# Computed density, elastic constant C12 and elastic constant C33 for a set of crystals that contain aluminium

The following table contains calculated values of density, elastic constant C12 and elastic constant C33 for 13 crystals that contain aluminium. The calculations were carried out in UPET with PET-MAD-S 1.6.

\begin{tabular}{lrrrr}
\hline
crystal & structure & density (g/cm³) & C12 (GPa) & C33 (GPa) \\
\hline
VAlN & P4/nmm & 4.64 & 164.01 & 207.90 \\
ScAlGaN3 & P3m1 & 5.28 & 141.58 & 534.14 \\
TiTaAl6 & P-6m2 & 5.20 & 131.28 & 177.01 \\
Ti3Ta3Al2C4 & P-3m1 & 8.43 & 77.95 & 289.36 \\
V2Al5 & P4/mbm & 3.66 & 75.22 & 316.86 \\
TiAl5 & P-3m1 & 3.13 & 67.16 & 165.82 \\
Al3Ga2AsP4 & R3m & 3.33 & 45.95 & 158.51 \\
Al3Ga4As4P3 & R3m & 4.10 & 41.90 & 146.07 \\
AlSb & wurtzite & 4.18 & 36.87 & 106.21 \\
AlB2P3 & I-4m2 & 2.75 & 36.76 & 265.28 \\
AlGa2SbP2 & I-4m2 & 4.21 & 25.73 & 105.66 \\
Al3SbAs2 & I-4m2 & 3.90 & 24.83 & 93.27 \\
AlInCdTe4 & I-4 & 5.29 & 20.33 & 40.90 \\
\hline
\end{tabular}

A higher elastic constant C33 mostly goes with a higher elastic constant C12 in this table, but not in every case. The trend does not hold everywhere. Compared with VAlN, V2Al5 has a higher elastic constant C33 (316.86 GPa against 207.90 GPa), but its elastic constant C12 is lower (75.22 GPa against 164.01 GPa). The table can be split into the 3 crystals that contain antimony and the rest. The mean elastic constant C12 is 29.14 GPa for the first group and 80.21 GPa for the second. The lowest elastic constant C12 in this set, 20.33 GPa, belongs to AlInCdTe4, and the highest elastic constant C12, 164.01 GPa, belongs to VAlN.